Crystals of three elements and their formation energy, Young's modulus and elastic constant C12

The calculations cover 7 crystals of three elements. They were run with vdW-DF2 in SIESTA. The table collects the resulting formation energy, Young's modulus and elastic constant C12.

```
crystal         formation energy (eV/atom)  Young's modulus (GPa)  C12 (GPa)
ScAlO3 (R3m)                        −3.676                  235.6      125.2
AlInO3 (R3m)                        −2.527                  210.8      114.2
TiPbCl6 (R3)                        −1.873                   18.8       20.9
ZnSnO2 (P4mm)                       −1.469                   39.0       98.1
Li4PH (I4_1/a)                      −0.700                   47.2       21.0
LiY6In (P-6m2)                      −0.009                   45.8       32.0
CaLiY6 (P-6m2)                       0.140                   33.8       27.7
```

A higher Young's modulus usually means a higher elastic constant C12 in this table. The link is a tendency, not an exact one. One exception is Li4PH against ZnSnO2. Li4PH has the higher Young's modulus (47.2 GPa against 39.0 GPa). Yet its elastic constant C12 is lower: 21.0 GPa against 98.1 GPa.